Table of ionisation energy and band gap for sheets that contain selenium

All values in the table were calculated with PBE+D3 using SIESTA. They cover the ionisation energy and band gap of 8 sheets that contain selenium. The structures used here come from an earlier relaxation with PBE+D3(BJ).

<table>
<tr><th>crystal</th><th>form</th><th>ionisation energy (eV)</th><th>band gap (eV)</th></tr>
<tr><td>GaSe</td><td>single layer</td><td>5.8</td><td>2.190</td></tr>
<tr><td>Ga5In3Se8</td><td>single layer</td><td>5.8</td><td>1.869</td></tr>
<tr><td>Ga3In3Se4S2</td><td>single layer</td><td>5.9</td><td>1.865</td></tr>
<tr><td>InSe</td><td>single layer</td><td>6.0</td><td>1.769</td></tr>
<tr><td>Bi2Se3</td><td>single layer</td><td>6.0</td><td>1.020</td></tr>
<tr><td>MgSbSe3</td><td>2 layers</td><td>6.0</td><td>0.989</td></tr>
<tr><td>Bi5SbTe8Se</td><td>single layer</td><td>5.2</td><td>0.896</td></tr>
<tr><td>GeSnSe4</td><td>2 layers</td><td>5.7</td><td>0.204</td></tr>
</table>

Band gap and ionisation energy show no consistent trend with respect to each other here.